We ran PBE calculations in SIESTA for 10 point defects in crystals that contain germanium and report their substitution energy and density of states near the Fermi level in the following table.

| crystal | crystal structure | defect | substitution energy (eV) | DOS within 0.4 eV of the Fermi level (states/eV per atom) |
|---|---|---|---|---|
| BeGeAs2 | R3m | Bi-doped, cell of 28 atoms | 1.280 | 0.1 |
| Ge5Sn | P3m1 | Ga-doped, cell of 24 atoms | -0.202 | 0.1 |
| Si4Ge3C | P-43m | Pb-doped, cell of 32 atoms | 1.658 | 0.1 |
| SiGe4C | P3m1 | Ga-doped, cell of 24 atoms | 0.124 | 0.1 |
| GePb | zinc blende | Sb-doped, cell of 32 atoms | -0.114 | 0.2 |
| LiGeB4 | Pmmm | In-doped, cell of 24 atoms | 1.441 | 0.2 |
| CuPdSi2Ge2 | R3m | Ga-doped, cell of 24 atoms | -0.637 | 0.3 |
| Ta2SiGe | Imm2 | Bi-doped, cell of 32 atoms | 2.869 | 0.4 |
| TiNbSiGe | Cm | Ta-doped, cell of 32 atoms | 0.747 | 0.5 |
| Ti3NbSi2Ge2 | Pm | Cu-doped, cell of 32 atoms | 0.805 | 0.6 |

We see no clear connection between the substitution energy and the density of states near the Fermi level among these crystals. Splitting the table helps here: 6 crystals contain silicon, with a mean density of states near the Fermi level of 0.3 states/eV per atom, while the other crystals average 0.2 states/eV per atom. Only neutral defects are considered, and any atom added or removed is exchanged with its pure element.